The table lists the formation energy and band gap of 11 crystals that contain selenium, calculated with LDA in GPAW.

| crystal | structure | formation energy (eV/atom) | band gap (eV) |
|---|---|---|---|
| Ge3TeSeS | P3m1 | -0.219 | 0.261 |
| Ni2TeSe | P4mm | -0.241 | 0.000 |
| Mg2Hg2Te2SeS | Pmm2 | -0.626 | 0.442 |
| Mg2ZnSeS2 | Cm | -1.206 | 2.362 |
| ScBiTeSe2 | R3m | -0.888 | 1.060 |
| Pb4Se3S | P4/mmm | -0.538 | 0.000 |
| CsHgSbSe3 | Cmc2_1 | -0.547 | 0.835 |
| TlSe | I4/mcm | -0.234 | 0.000 |
| GaBiSeO6 | P312 | -1.446 | 1.507 |
| In4TeSe2S | P3m1 | -0.444 | 0.253 |
| Al3Ga5Se8 | P3m1 | -0.606 | 0.810 |

A larger band gap is, for the most part, accompanied by a lower formation energy. Compare Ge3TeSeS and Pb4Se3S: the first has the larger band gap, 0.261 eV against 0.000 eV, but its formation energy is higher, -0.219 eV/atom against -0.538 eV/atom. With -0.219 eV/atom, Ge3TeSeS has the highest formation energy of all, while the formation energy of GaBiSeO6, -1.446 eV/atom, is the lowest in the table. Band gaps calculated with LDA are usually smaller than measured ones.